Listed: 8 films that contain palladium, with their density of states near the Fermi level and maximum atomic spin moment from LDA calculations in FLEUR MaX-R8.1. The geometries used here come from a relaxation with PBEsol.

| crystal | crystal structure | film | DOS within 0.2 eV of the Fermi level (states/eV per atom) | max. spin moment of an atom (μB) |
|---|---|---|---|---|
| FePd(11-20) | R-3m | 8.0 Å | 0.896 | 3.0 |
| Fe2PdPt(110) | Pmmm | 8.7 Å | 0.974 | 3.0 |
| Fe3NiPd(001) | – | 13 Å, Pd at the surface | 1.050 | 2.7 |
| CoPd(100) | – | 8 Å, Pd at the surface | 1.148 | 2.0 |
| Co5Pd2(110) | – | 9 Å, Pd at the surface | 1.172 | 1.7 |
| Co3Pd2Ir(100) | – | 8 Å, Ir at the surface | 1.395 | 1.9 |
| Ni4PdPt(110) | – | 8 Å, Pd at the surface | 1.783 | 0.7 |
| NiPdPt3(100) | – | 8 Å, Ni at the surface | 1.875 | 0.5 |

The 3 crystals that contain iron have a mean maximum atomic spin moment of 2.9 μB, the others one of 1.4 μB. Density of states near the Fermi level and maximum atomic spin moment mostly run opposite: a higher density of states near the Fermi level usually means a smaller maximum atomic spin moment. This does not hold for Co3Pd2Ir(100) and Co5Pd2(110). The density of states near the Fermi level of Co3Pd2Ir(100), 1.395 states/eV per atom, exceeds the 1.172 states/eV per atom of Co5Pd2(110), but the maximum atomic spin moment of Co3Pd2Ir(100) is larger: 1.9 μB against 1.7 μB.